### Computed densities of states near the Fermi level for crystals of two elements

For 14 crystals of two elements, the densities of states near the Fermi level were calculated with rVV10. The calculations were performed with VASP 6.6.1, and the results are collected in the table. Prior to these calculations, all structures had been relaxed with r2SCAN. The mean atomic mass depends only on the chemical formula and is therefore not a result of the calculations.

```
crystal            DOS within 0.2 eV of the Fermi level (states/eV per atom)  mean atomic mass (u)
Si7Pb3 (R3m)                                                           0.084                 81.82
AlP (NiAs type)                                                        0.164                 28.98
RuB2 (Pmmn)                                                            0.217                 40.90
AlAu2 (I4/mmm)                                                         0.236                140.31
Ag5Sn (R32)                                                            0.276                109.68
YIn3 (Cu3Au type)                                                      0.471                108.34
Sn3Sb (I-42d)                                                          0.499                119.47
SiSn3 (I-42d)                                                          0.505                 96.05
W2Mo3 (Fmmm)                                                           0.550                131.11
TiMo3 (R-3m)                                                           0.824                 83.93
Nb3W2 (Fmmm)                                                           0.841                129.28
Cr2Al (I4/mmm)                                                         0.852                 43.66
Fe7Cu (Fm-3m)                                                          1.304                 56.81
Fe7Ni (Fm-3m)                                                          1.412                 56.20
```

With 1.412 states/eV per atom, Fe7Ni has the highest density of states near the Fermi level of all crystals in the table, whereas the density of states near the Fermi level of Si7Pb3 is lowest, at 0.084 states/eV per atom. The density of states near the Fermi level does not follow the mean atomic mass in any clear way for these crystals.